# Table of mean nearest-neighbour distance, elastic constant C11 and elastic constant C13 for crystals of three elements

The table lists the mean nearest-neighbour distance, elastic constant C11 and elastic constant C13 of 8 crystals of three elements, all calculated with PET-OMAD-S+D3(BJ) in UPET.

| crystal | structure | mean nearest-neighbour distance (Å) | C11 (GPa) | C13 (GPa) |
|---|---|---|---|---|
| BiSbSe3 | R3m | 2.8324 | 81.51 | 39.28 |
| Al3SbP2 | P3m1 | 2.3906 | 117.50 | 41.97 |
| AlGa2P3 | P3m1 | 2.3363 | 153.88 | 46.29 |
| BaAg2S2 | P-3m1 | 2.6692 | 104.20 | 47.49 |
| LiTaO3 | P4/mbm | 2.0379 | 257.44 | 47.99 |
| GeSn3O8 | R-3 | 1.9656 | 388.57 | 116.75 |
| Hf2SiN4 | I-42d | 1.8297 | 298.19 | 132.15 |
| GaAlN2 | P-4m2 | 1.9028 | 368.94 | 154.95 |

Crystals with a larger mean nearest-neighbour distance mostly have a lower elastic constant C11. GeSn3O8 and Hf2SiN4 go against the tendency. With 1.9656 Å against 1.8297 Å, the mean nearest-neighbour distance of GeSn3O8 is larger, while its elastic constant C11, 388.57 GPa, is higher than that of Hf2SiN4, 298.19 GPa. The highest elastic constant C11 belongs to GeSn3O8 (388.57 GPa), the lowest elastic constant C11 to BiSbSe3 (81.51 GPa).